The numbers below are calculated, not measured. They give volume per atom, density of states near the Fermi level and density for 7 crystals that contain tungsten, from RPBE runs in VASP 6.6.1.

```
crystal,structure,volume per atom (Å³),DOS within 0.2 eV of the Fermi level (states/eV per atom),density (g/cm³)
Sr2CuWSe6,Fm-3m,26.16,0.656,5.69
Sr2CuWS6,Fm-3m,22.48,0.521,4.54
WMoSi,half-Heusler,18.10,0.731,9.42
NbW7,C2/m,16.38,0.407,17.48
Sr2CuWO6,Fm-3m,13.25,0.404,6.50
Nb2W2CN,P4mm,13.03,0.357,12.31
TaWN2,Pmm2,10.74,0.406,15.18
```

Density of states near the Fermi level and volume per atom tend to go together. Where the density of states near the Fermi level is higher, the volume per atom is usually larger too. It doesn't hold for every pair. WMoSi has a density of states near the Fermi level of 0.731 states/eV per atom and Sr2CuWSe6 one of 0.656 states/eV per atom. Still, the volume per atom of WMoSi (18.10 Å³) is smaller than that of Sr2CuWSe6 (26.16 Å³). In Sr2CuWO6 0.404 states/eV per atom, Sr2CuWS6 0.521 states/eV per atom, Sr2CuWSe6 0.656 states/eV per atom, one element is replaced by the next one down its group. Each step raises the density of states near the Fermi level. The highest density of states near the Fermi level in the table belongs to WMoSi (0.731 states/eV per atom). The lowest belongs to Nb2W2CN (0.357 states/eV per atom).